Crystals of three elements: Young's modulus, Poisson's ratio and density

Collected below are 7 crystals of three elements and their Young's modulus, Poisson's ratio and density, each value the result of a PET-OMAD-S calculation in UPET.

```
crystal,Young's modulus (GPa),Poisson's ratio,density (g/cm³)
Cu4ICl3 (P-43m),33,0.4035,5.0
TaNb3Bi4 (Pmm2),113,0.3346,12.0
Ga5SbAs4 (Imm2),90,0.2484,5.4
K2HCl (R-3m),24,0.2406,1.8
Sr3CaO4 (Pm-3m),151,0.2321,4.7
Zr2Hf5C7 (C2/m),375,0.2212,11.1
VWSi4 (C2/m),365,0.1882,7.4
```

Where the Poisson's ratio is higher, the Young's modulus is mostly lower. TaNb3Bi4 and K2HCl go against this tendency. TaNb3Bi4 has the higher Poisson's ratio (0.3346 against 0.2406), yet its Young's modulus is higher than that of K2HCl: 113 GPa compared with 24 GPa. Looking at Poisson's ratio alone, Cu4ICl3 leads with 0.4035, and VWSi4 trails with 0.1882.